# Crystals that contain germanium: band gaps

Listed here are 13 crystals that contain germanium with their band gaps. The values come from calculations with HSEsol, run in VASP. Structural relaxation preceded these calculations and was done with PBEsol. Only the formula is needed for the mean atomic mass, which is therefore not a result of the calculations.

| crystal | structure | mean atomic mass (u) | band gap (eV) |
|---|---|---|---|
| GeTe | NiAs type | 100 | 0.0 |
| ZnGeAsP | P3m1 | 61 | 0.0 |
| Ge2SnSe3 | Cm | 83 | 0.4 |
| Mg6SiGe2 | Immm | 35 | 0.5 |
| SiGe15 | Pm | 70 | 0.6 |
| GeTe | R3m | 100 | 0.6 |
| Cd2GeSnP4 | Aem2 | 68 | 0.8 |
| MgGeN2 | R3m | 31 | 1.4 |
| GeSn3O8 | R-3 | 46 | 2.4 |
| TiGeO4 | Cmmm | 31 | 2.8 |
| ZrGeO4 | Cmmm | 38 | 3.0 |
| ZrSi4GeN8 | Pm | 28 | 3.8 |
| Ga2SiGeO7 | Cm | 32 | 4.6 |

Among the 4 crystals that contain oxygen, the band gap averages 3.2 eV. The remaining crystals average 0.9 eV. A larger band gap goes, on the whole, with a lower mean atomic mass. GeTe (R3m) runs against this tendency: its band gap of 0.6 eV is larger than that of ZnGeAsP (0.0 eV), yet its mean atomic mass, 100 u, is higher than the 61 u of ZnGeAsP. Also at odds with the tendency is Cd2GeSnP4 relative to Mg6SiGe2. Its band gap (0.8 eV) is larger than that of Mg6SiGe2 (0.5 eV), and still its mean atomic mass (68 u) is higher than the value for Mg6SiGe2 (35 u).